# Films that contain silicon, surface energy and work function

Below are surface energy and work function for 9 films that contain silicon. The values were computed with PBE, using VASP 6.6.1.

```
crystal        crystal structure    film  surface energy (J/m²)  work function (eV)
MgSiP2(10-10)               R-3m   7.1 Å                   0.78               4.688
CaSi2(11-20)                R-3m   3.9 Å                   0.82               3.602
Si2GeC(100)               Pmn2_1   5.2 Å                   1.20               4.776
CoNiSi4(101)              P4/mmm   6.2 Å                   1.25               4.994
Zr2Si3Ge(100)                 C2   9.0 Å                   1.51               3.927
ZrTiSi4(010)              P2_1/m   3.6 Å                   1.58               4.272
Zr2SiGe(010)              P2_1/m   5.8 Å                   1.61               3.724
W2MoSi6(001)                Fmmm  13.7 Å                   2.29               4.309
HfPtSi(001)                 Pnma  11.3 Å                   2.32               4.106
```

The largest work function belongs to CoNiSi4(101), at 4.994 eV. The smallest belongs to CaSi2(11-20), at 3.602 eV. Work function and surface energy show no clear relation in this table. The work function of ZrTiSi4(010) (4.272 eV) is close to that of W2MoSi6(001) (4.309 eV). Their surface energies differ clearly: 1.58 J/m² against 2.29 J/m². Of the crystals listed, 3 contain zirconium. Their mean work function is 3.974 eV, against 4.412 eV for the others.